This table collects 7 crystals with the rock-salt structure that contain nitrogen. Their Fermi velocity and density of states near the Fermi level were calculated with FLEUR at the PW91 level. The geometries going into these calculations come from a prior relaxation with PBE. No calculation was needed for the mean atomic mass, because it is set by the formula of each crystal.

```
crystal  mean Fermi velocity (×10⁵ m/s)  mean atomic mass (u)  DOS within 0.2 eV of the Fermi level (states/eV per atom)
HfN                                10.7                 96.25                                                        0.3
ZrN                                10.1                 52.62                                                        0.3
TiN                                 7.0                 30.94                                                        0.4
NbN                                 8.3                 53.46                                                        0.5
VN                                  4.3                 32.47                                                        0.9
FeN                                 2.8                 34.93                                                        1.3
TmN                                 0.6                 91.47                                                        5.1
```

On the whole, Fermi velocity and density of states near the Fermi level move in opposite directions here: a higher Fermi velocity usually comes with a lower density of states near the Fermi level. The trend does not hold for NbN and TiN. NbN has a higher Fermi velocity than TiN (8.3 ×10⁵ m/s and 7.0 ×10⁵ m/s). Its density of states near the Fermi level of 0.5 states/eV per atom is still higher than the 0.4 states/eV per atom of TiN. Along TiN 7.0 ×10⁵ m/s, ZrN 10.1 ×10⁵ m/s, HfN 10.7 ×10⁵ m/s, where one element descends its group, the Fermi velocity climbs steadily from one member to the next.